For 10 crystals with the zinc-blende structure, the density and mean nearest-neighbour distance were calculated with PET-OMat-S using UPET. The results are collected in the following table. The mean atomic mass is obtained from the formula of each compound and is therefore not an outcome of the calculations.

```
crystal  density (g/cm³)  mean atomic mass (u)  mean nearest-neighbour distance (Å)
AlN                 3.19                  20.5                               1.9061
AlSb                4.09                  74.4                               2.6977
AgCl                4.30                  71.7                               2.6202
CuF                 4.80                  41.3                               2.1012
GdS                 5.14                  94.7                               2.7083
GaSb                5.30                  95.7                               2.6914
InSb                5.38                 118.3                               2.8726
BSb                 6.00                  66.3                               2.2837
NdO                 6.23                  80.1                               2.4032
TaGe                8.44                 126.8                               2.5303
```

Of all crystals listed, InSb shows the largest mean nearest-neighbour distance (2.8726 Å). At the other end of the range stands AlN, with 1.9061 Å. In general, the mean nearest-neighbour distance is larger where the mean atomic mass is higher.

The trend does not hold for all pairs. The mean atomic mass of TaGe is higher than that of AlSb (126.8 u against 74.4 u), but its mean nearest-neighbour distance is smaller (2.5303 Å against 2.6977 Å). Descending one group of the periodic table in the series BSb 2.2837 Å, AlSb 2.6977 Å, GaSb 2.6914 Å, InSb 2.8726 Å, the mean nearest-neighbour distance follows no uniform direction.